## Density of states near the Fermi level and work function in a set of films that contain nickel

Using VASP 6.6.1 with r2SCAN, the density of states near the Fermi level and work function of 15 films that contain nickel were calculated, and they are listed in the following table. All structures used here had first been relaxed with PBEsol.

| crystal | crystal structure | film | DOS within 0.2 eV of the Fermi level (states/eV per atom) | work function (eV) |
|---|---|---|---|---|
| NiPt5Si3(010) | Amm2 | 16.9 Å | 0.22 | 5.15 |
| NiAs2(010) | Pnnm | 14.4 Å | 0.39 | 4.98 |
| ZnNiTe2(10-10) | P-3m1 | 7.3 Å | 0.46 | 4.83 |
| LaMg2Ni(001) | Cmcm | 16.5 Å | 0.47 | 3.28 |
| TiNi3Si4(001) | – | 11 Å, Ti at the surface | 0.51 | 3.97 |
| Al5CoNi(010) | Cm | 7.0 Å | 0.53 | 4.32 |
| YNi(010) | Pnma | 6.1 Å | 0.61 | 3.52 |
| Sc2InNi2(100) | – | 7 Å, Ni at the surface | 0.65 | 3.38 |
| MnNi2Sb(110) | Heusler | 6.3 Å | 0.68 | 4.54 |
| Fe2Co2NiPt(010) | Amm2 | 7.3 Å | 0.72 | 4.61 |
| TiNiSi(010) | Pnma | 3.6 Å | 0.74 | 4.47 |
| CoNiCu(110) | Imm2 | 10.1 Å | 0.77 | 4.89 |
| FeNi2Pd2Pt(100) | C2 | 8.7 Å | 0.83 | 5.01 |
| Ni4SiGe(100) | Pmn2_1 | 3.7 Å | 0.95 | 4.80 |
| CoNi(11-20) | WC type | 4.9 Å | 0.99 | 4.43 |

The density of states near the Fermi level ranges from 0.22 states/eV per atom for NiPt5Si3(010) to 0.99 states/eV per atom for CoNi(11-20). No clear connection between the work function and the density of states near the Fermi level can be seen in this table. The work function is almost equal for NiAs2(010) and FeNi2Pd2Pt(100), at 4.98 eV and 5.01 eV, while the density of states near the Fermi level differs clearly, at 0.39 states/eV per atom and 0.83 states/eV per atom.